## Computed minimum direct gap and electron affinity of films with (11-20) faces that contain carbon

We report the minimum direct gap and electron affinity of 8 films with (11-20) faces that contain carbon. Each value was calculated with r2SCAN, as implemented in VASP.

```
crystal           crystal structure             film  minimum direct gap (eV)  electron affinity (eV)
NaCNO(11-20)                    R3m            3.5 Å                     5.72                     1.3
SiC(11-20)                 wurtzite  4.6 Å, H-capped                     4.13                     1.6
Sc2SeC(11-20)                   R3m            5.6 Å                     1.11                     2.6
RbSrCO3F(11-20)               P-6m2            5.3 Å                     4.23                     1.2
Zr2TaSiC4(11-20)               P3m1            6.8 Å                     0.23                     3.2
SiGe2C(11-20)                  P3m1            7.1 Å                     0.69                     4.5
GePb3C2(11-20)                 P3m1            5.9 Å                     0.59                     3.7
CdSiTeC(11-20)                  R3m            3.9 Å                     1.72                     3.9
```

Values of the electron affinity lie between 1.2 eV, for RbSrCO3F(11-20), and 4.5 eV, for SiGe2C(11-20). A larger minimum direct gap is, in most cases, accompanied by a smaller electron affinity. Compared with Zr2TaSiC4(11-20), SiGe2C(11-20) has a larger minimum direct gap (0.69 eV against 0.23 eV) but a larger electron affinity (4.5 eV against 3.2 eV), contrary to the trend. The 4 crystals that contain silicon have a mean electron affinity of 3.3 eV, compared with 2.2 eV for the others.